Values of lattice parameter a, minimum optical phonon frequency and maximum zone-centre phonon frequency without LO shift for crystals with the wurtzite structure

The table lists lattice parameter a, minimum optical phonon frequency and maximum zone-centre phonon frequency without LO shift for 8 crystals with the wurtzite structure. All values were calculated with LAK in VASP 6.6.1.

```
crystal   a (Å)  min. optical phonon at Γ (cm⁻¹)  max. phonon at Γ, no LO shift (cm⁻¹)
InAs     4.3880                             13.6                                200.29
AlAs     4.0432                             84.5                                368.54
GaAs     4.0614                            113.1                                281.54
AlP      3.8791                            130.3                                446.62
BAs      3.3992                            147.4                                708.44
GaN      3.2238                            154.2                                690.86
BP       3.2042                            232.5                                823.91
BN       2.5558                            492.7                               1149.72
```

At 4.3880 Å, the lattice parameter a of InAs is the largest here. The lattice parameter a of BN, 2.5558 Å, is the smallest. A larger lattice parameter a goes with a lower minimum optical phonon frequency in most cases here. An exception is GaAs. It has a larger lattice parameter a than AlAs (4.0614 Å and 4.0432 Å), yet a higher minimum optical phonon frequency (113.1 cm⁻¹ and 84.5 cm⁻¹). Averaged over the 3 crystals that contain boron, the lattice parameter a is 3.0531 Å. For the others it is 3.9191 Å. The lattice parameter a grows at every step along BAs 3.3992 Å, AlAs 4.0432 Å, GaAs 4.0614 Å, InAs 4.3880 Å, where one element moves down its group.